### Calculated maximum shift of a host atom, gap between filled and empty levels and defect formation energy for point defects in crystals that contain gallium

This brief covers 10 point defects in crystals that contain gallium. The maximum shift of a host atom, gap between filled and empty levels and defect formation energy in the table come from my PBEsol calculations in the unnamed code.

<table>
<tr><th>crystal</th><th>crystal structure</th><th>defect</th><th>max. shift of a host atom (Å)</th><th>gap between filled and empty levels (eV)</th><th>defect formation energy (eV)</th></tr>
<tr><td>Li2AlGaO4</td><td>C2/m</td><td>Al vacancy, cell of 31 atoms</td><td>0.190</td><td>0.000</td><td>11.850</td></tr>
<tr><td>Al2Ga2GeO8</td><td>C2/m</td><td>Ga vacancy, cell of 25 atoms</td><td>0.193</td><td>0.000</td><td>9.535</td></tr>
<tr><td>Ga2In6As7P</td><td>Pm</td><td>P interstitial, cell of 33 atoms</td><td>1.316</td><td>0.000</td><td>2.168</td></tr>
<tr><td>AlGaInP3</td><td>C2</td><td>Ga-on-Al antisite (site 1 of 2), cell of 36 atoms</td><td>0.008</td><td>1.421</td><td>0.360</td></tr>
<tr><td>GaIn5Se6</td><td>–</td><td>Ga-on-Se antisite (site 5 of 6), sheet, cell of 36 atoms</td><td>0.227</td><td>0.000</td><td>3.054</td></tr>
<tr><td>Al4Ga4As3P5</td><td>Cm</td><td>As-on-P antisite (site 1 of 5), cell of 32 atoms</td><td>0.078</td><td>1.147</td><td>0.217</td></tr>
<tr><td>AlGa5As3P3</td><td>Pm</td><td>As interstitial, cell of 25 atoms</td><td>1.123</td><td>0.000</td><td>3.300</td></tr>
<tr><td>Al4GaIn7N12</td><td>P3m1</td><td>Ga-on-In antisite (site 1 of 3), cell of 24 atoms</td><td>0.184</td><td>0.483</td><td>-1.151</td></tr>
<tr><td>AlGa3O6</td><td>R3</td><td>Ga-on-Al antisite, cell of 40 atoms</td><td>0.065</td><td>3.242</td><td>2.950</td></tr>
<tr><td>RbGaSbH</td><td>P3m1</td><td>Ne interstitial, cell of 37 atoms</td><td>0.187</td><td>0.718</td><td>0.687</td></tr>
</table>

As a rule, the gap between filled and empty levels is smaller where the maximum shift of a host atom is larger, with some exceptions. Compare the Ga-on-Al antisite in AlGa3O6 with the Ga-on-Al antisite in AlGaInP3: the Ga-on-Al antisite in AlGa3O6 has the larger maximum shift of a host atom (0.065 Å versus 0.008 Å), but a gap between filled and empty levels (3.242 eV) that is larger than that of the Ga-on-Al antisite in AlGaInP3 (1.421 eV).

The defects are neutral, and their energies are for atoms exchanged with the pure elements.